### Crystals of space group P-3m1: minimum direct gap and effective electron mass

Here are 8 crystals of space group P-3m1. Their minimum direct gap and effective electron mass were calculated with PBE in VASP 6.6.1. The crystal structures used here were relaxed with PBEsol first. The mean atomic mass needs no calculation, just the formula.

```
crystal     minimum direct gap (eV)  electron mass (mₑ)  mean atomic mass (u)
Hf2TiO6                        1.99                1.97                  55.6
Ba3Hf2SnO9                     4.55                0.71                  68.8
Rb2CuSbCl6                     1.87                0.62                  56.9
Rb2CuAsCl6                     1.48                0.59                  52.2
Ba3ZrHf2O9                     3.66                0.47                  66.9
ScInN2                         1.16                0.40                  46.9
Sc2GaN3                        2.00                0.39                  33.6
Ba3HfSn2O9                     2.88                0.30                  64.8
```

Ba3Hf2SnO9 has the largest minimum direct gap (4.55 eV), ScInN2 the smallest (1.16 eV). A higher mean atomic mass usually goes with a larger minimum direct gap. Rb2CuSbCl6 breaks the pattern relative to Sc2GaN3, with a higher mean atomic mass (56.9 u vs 33.6 u) but a smaller minimum direct gap (1.87 eV vs 2.00 eV).